**Band gaps in crystals of space group P6/mmm that contain oxygen**

The band gaps of 6 crystals of space group P6/mmm that contain oxygen were calculated with r2SCAN in GPAW and are tabulated below. Mean atomic masses derive from the formulas, not from the calculations.

<table>
<tr><th>crystal</th><th>mean atomic mass (u)</th><th>band gap (eV)</th></tr>
<tr><td>WTeO6</td><td>50.9</td><td>0.792</td></tr>
<tr><td>KAs4ClO6</td><td>39.2</td><td>3.930</td></tr>
<tr><td>KAs4IO6</td><td>46.8</td><td>2.992</td></tr>
<tr><td>WO3</td><td>58.0</td><td>0.950</td></tr>
<tr><td>KAs4BrO6</td><td>42.9</td><td>3.548</td></tr>
<tr><td>WS2O</td><td>66.0</td><td>0.000</td></tr>
</table>

The band gap ranges from 0.000 eV for WS2O to 3.930 eV for KAs4ClO6. Mean atomic mass and band gap tend to move in opposite directions, a higher mean atomic mass mostly going with a smaller band gap. WO3 departs from this: its mean atomic mass is higher than that of WTeO6 (58.0 u against 50.9 u), yet its band gap is larger (0.950 eV against 0.792 eV). Crystals that contain potassium, 3 in number, average a band gap of 3.490 eV, the others 0.581 eV. In the series KAs4ClO6 3.930 eV, KAs4BrO6 3.548 eV, KAs4IO6 2.992 eV, where one element moves down a group of the periodic table, the band gap falls at each step.